We calculated the band gaps of 7 crystals that contain sulfur with PBE. The calculations were run in GPAW, and the results are collected in the table below. Before these calculations, the structures had been relaxed with another method, PBEsol. The mean atomic mass listed here follows from the formula alone and is not an output of the calculations.

| crystal | structure | band gap (eV) | mean atomic mass (u) |
|---|---|---|---|
| MnS | R-3m | 0.437 | 43.5 |
| Pb6Te2Se3S | Pm | 0.353 | 147.3 |
| Ag3AsS4 | Pmn2_1 | 0.309 | 65.8 |
| CdS | P6_3mc | 1.153 | 72.2 |
| AlAgSeS | I2_12_12_1 | 1.576 | 61.5 |
| Zn4Be2Se3S3 | Cm | 2.282 | 51.1 |
| NiS | R3m | 0.000 | 45.4 |

Among these crystals the band gap is largest for Zn4Be2Se3S3 and smallest for NiS, with values of 2.282 eV and 0.000 eV. No clear connection between the mean atomic mass and the band gap can be seen in these data. A mean band gap of 1.404 eV is found for the 3 crystals that contain selenium, against 0.475 eV for all other crystals in the table.

The calculations say nothing about whether each of these crystals can actually be made, and some of them exist only on paper.